I calculated the minimum direct gap and effective electron mass of 14 crystals that contain antimony with PBE+D3, running CP2K 2026.2, and set out the values in the table below.

```
crystal             minimum direct gap (eV)  electron mass (mₑ)
SbPF10 (P-1)                           3.58                1.47
Al4Sb2AsP (Pm)                         0.79                0.33
B3SbAsP (P3m1)                         1.47                0.32
CaMg2Sb2 (P-3m1)                       1.24                0.27
LiSbS2 (R-3m)                          0.99                0.27
Cd2SbPS6 (Cm)                          1.39                0.24
Al2SbP (P-4m2)                         0.62                0.20
Al4SbAs3 (P-43m)                       0.82                0.15
Al3Ga2Sb4As (Imm2)                     0.57                0.15
Al3Sb2As (I-4m2)                       1.02                0.12
Al3SbAs2 (I-4m2)                       1.14                0.12
K3Sb (P6_3/mmc)                        0.46                0.12
Al3InSb2As2 (Pmm2)                     0.39                0.07
AlIn3SbP3 (R3m)                        0.32                0.06
```

- The minimum direct gap ranges from 0.32 eV for AlIn3SbP3 to 3.58 eV for SbPF10.
- By and large, effective electron mass and minimum direct gap move in the same direction in this table.
- I note an exception in Al4Sb2AsP and Cd2SbPS6. Although Al4Sb2AsP has a larger effective electron mass (0.33 mₑ) than Cd2SbPS6 (0.24 mₑ), its minimum direct gap of 0.79 eV is smaller than the 1.39 eV found for Cd2SbPS6.
- Al2SbP and Al3Sb2As also run against the tendency: the effective electron mass is 0.20 mₑ for Al2SbP and 0.12 mₑ for Al3Sb2As, yet the minimum direct gap is 0.62 eV for Al2SbP and 1.02 eV for Al3Sb2As, so the minimum direct gap of Al2SbP is smaller.
- If I take only the 8 crystals that contain aluminium, the mean minimum direct gap comes to 0.71 eV. The remaining crystals give a mean of 1.52 eV.